## Carbon vacancies: outward shift of the neighbours, maximum shift of a host atom and gap between filled and empty levels

For 9 carbon vacancies, this entry gives outward shift of the neighbours, maximum shift of a host atom and gap between filled and empty levels as obtained from GFN1-xTB calculations in tblite.

| crystal | crystal structure | defect | mean outward shift of neighbours (Å) | max. shift of a host atom (Å) | gap between filled and empty levels (eV) |
|---|---|---|---|---|---|
| Si2GeSnC4 | Pm | C vacancy (next to 1 Ge, 1 Si and 2 Sn), cell of 31 atoms | -0.152 | 0.27 | 0.338 |
| ZrSi5C6 | R3 | C vacancy (site 4 of 4), cell of 23 atoms | 0.006 | 0.16 | 0.000 |
| Si3Ge2C5 | R3m | C vacancy (site 2 of 5), cell of 39 atoms | 0.251 | 0.40 | 0.820 |
| SiC4 | R3m | C vacancy (site 4 of 8), cell of 39 atoms | 0.154 | 0.21 | 0.000 |
| SiGe3C4 | Cm | C vacancy (site 4 of 4), cell of 31 atoms | 0.029 | 0.20 | 0.110 |
| Si7SnC8 | Cm | C vacancy (site 5 of 8), cell of 31 atoms | -0.093 | 0.42 | 0.316 |
| SiC | P6_3mc | C vacancy (site 2 of 2), −0.75% biaxial strain in the (0001) plane, cell of 31 atoms | -0.142 | 0.17 | 0.000 |
| Si4PbC5 | R3m | C vacancy (site 2 of 5), cell of 29 atoms | -0.043 | 0.36 | 0.346 |
| Si5SnC6 | Cm | C vacancy (site 3 of 6), cell of 35 atoms | -0.153 | 0.69 | 0.293 |

- Split by whether they contain germanium, the crystals give mean gaps between filled and empty levels of 0.423 eV for the 3 that do and 0.159 eV for the others.
- The gap between filled and empty levels and the maximum shift of a host atom mostly rise together in this table.
- The C vacancy in Si4PbC5 runs against this tendency: its gap between filled and empty levels of 0.346 eV is larger than that of the C vacancy in Si5SnC6 (0.293 eV), yet its maximum shift of a host atom, 0.36 Å, is smaller than the 0.69 Å of the C vacancy in Si5SnC6.